Films that contain copper and their calculated mean nearest-neighbour distance, maximum atomic spin moment and work function

For 18 films that contain copper, the mean nearest-neighbour distance, maximum atomic spin moment and work function given here were obtained from PBEsol calculations carried out with the unnamed plane-wave code.

```
crystal,crystal structure,film,mean nearest-neighbour distance (Å),max. spin moment of an atom (μB),work function (eV)
CoCu4(100),C2/m,10.9 Å,2.4584,1.6,4.8
NiCu2Pt(010),Cm,5.3 Å,2.4483,0.7,4.8
Ni3Cu(111),–,"8 Å, Cu at the surface",2.4336,0.5,5.2
CoCu2Ag(11-20),P3m1,5.2 Å,2.4205,1.8,4.4
ZnAlCo4Cu2(001),–,"8 Å, Zn at the surface",2.4155,1.6,4.9
Co2Cu(001),P2/m,18.2 Å,2.4145,1.7,5.0
Al6Co5Ni4Cu5(110),–,"10 Å, Ni at the surface",2.3972,1.5,5.0
FeCoCu(010),–,"8 Å, Cu at the surface",2.3784,2.5,4.8
TaCo2Cu(11-20),P3m1,4.0 Å,2.3782,1.8,4.1
Co2Ni2Cu(10-11),R-3m,6.4 Å,2.3711,1.8,4.7
CoCu3(001),Cmcm,3.5 Å,2.3687,1.6,4.8
Co6Cu(11-20),R-3m,4.9 Å,2.3594,1.8,4.5
CoCu2(110),I4/mmm,3.5 Å,2.3592,1.8,4.8
CoCu(11-20),WC type,6.1 Å,2.3577,1.8,4.6
CoNiCu(11-20),P3m1,3.7 Å,2.3316,1.9,4.5
Sr2FeCuSO3(100),P4/nmm,7.7 Å,2.1276,3.5,3.6
Mg3CuO4(110),–,"12 Å, Cu at the surface",2.0508,0.3,6.0
Cr2CuAg3O4(10-10),–,"10 Å, Cu at the surface",2.0131,2.4,4.4
```

Of all the crystals in the table, Mg3CuO4(110) shows the largest work function (6.0 eV) and Sr2FeCuSO3(100) the smallest (3.6 eV). There is a general tendency for the work function to be smaller in crystals whose maximum atomic spin moment is larger. FeCoCu(010) and CoCu2Ag(11-20) go against this: FeCoCu(010) has the larger maximum atomic spin moment of the two (2.5 μB against 1.8 μB), yet its work function is larger (4.8 eV against 4.4 eV). Another case of this kind is found in Co2Cu(001) and NiCu2Pt(010). At 1.7 μB, the maximum atomic spin moment of Co2Cu(001) is larger than the 0.7 μB of NiCu2Pt(010), but the work function of Co2Cu(001), 5.0 eV, is larger than the 4.8 eV of NiCu2Pt(010).